## A comparison of maximum gap near the Fermi level, change in volume per atom and distance to the site's neighbours across point defects in crystals that contain sulfur

The table below lists the maximum gap near the Fermi level, change in volume per atom and distance to the site's neighbours of 8 point defects in crystals that contain sulfur, as calculated with AM05 in SIESTA.

| crystal | crystal structure | defect | max. gap near the Fermi level (eV) | change in volume (%) | mean distance to neighbours (Å) |
|---|---|---|---|---|---|
| MgHgS2 | R3m | 12.5% N, +1.5% biaxial strain in the (0001) plane | 0.9 | -3.5 | 2.12 |
| AgPTeS | Cc | 12.5% As | 0.2 | -1.9 | 2.37 |
| AgGaS2 | I-42d | 12.5% Zn | 0.9 | 0.4 | 2.38 |
| LuSF | R-3m | 12.5% Zr | 1.6 | -1.7 | 2.60 |
| CdS | zinc blende | Se-doped, cell of 32 atoms | 1.2 | 0.8 | 2.63 |
| Na2AgBi3S6 | C2/m | Sb-doped, cell of 24 atoms | 0.9 | -0.7 | 2.78 |
| Rb2GeS3 | C2/m | 5.56% Br | 1.0 | 1.4 | 2.89 |
| PbS | rock salt | 6.25% Au | 0.4 | -0.6 | 2.98 |

The distance to the site's neighbours ranges from 2.12 Å for MgHgS2 with 12.5% N to 2.98 Å for PbS with 6.25% Au. In general, the change in volume per atom increases with the distance to the site's neighbours, although the correspondence is not strict. One departure concerns Sb-doped Na2AgBi3S6 and AgGaS2 with 12.5% Zn. With a distance to the site's neighbours of 2.78 Å, Sb-doped Na2AgBi3S6 exceeds AgGaS2 with 12.5% Zn (2.38 Å), while its change in volume per atom, at -0.7 %, is smaller than that of AgGaS2 with 12.5% Zn, at 0.4 %.